In this example we consider 7 crystals of space group P-4m2 that contain chlorine. For each of them the volume per atom, density, minimum optical phonon frequency and lattice parameter c were calculated at the PBEsol level using VASP, and the results are collected in the following table.

```
crystal	volume per atom (Å³)	density (g/cm³)	min. optical phonon at Γ (cm⁻¹)	c (Å)
Pb2NCl	25.577	7.5	-67	7.73
Sn2NCl	21.041	5.7	-47	7.57
Pt2NCl	15.018	12.2	102	6.51
Pd2NCl	14.884	7.3	115	6.47
ZrPCl	20.823	4.2	-50	6.35
CuAgCl2	21.584	4.7	24	5.98
Ni2NCl	12.426	5.6	146	5.81
```

The minimum optical phonon frequency ranges from -67 cm⁻¹ for Pb2NCl to 146 cm⁻¹ for Ni2NCl. There is a general tendency for the minimum optical phonon frequency to be lower where the volume per atom is larger. The trend does not hold for CuAgCl2 and ZrPCl. Although the volume per atom of CuAgCl2 is larger (21.584 Å³ compared with 20.823 Å³), its minimum optical phonon frequency of 24 cm⁻¹ is higher than the -50 cm⁻¹ of ZrPCl. In the series Ni2NCl 146 cm⁻¹, Pd2NCl 115 cm⁻¹, Pt2NCl 102 cm⁻¹, a single element is replaced by the next one down its group, and each replacement lowers the minimum optical phonon frequency. It is customary to report imaginary phonon frequencies as negative values, and the table follows that practice. A negative frequency therefore shows that the structure is not stable in this form.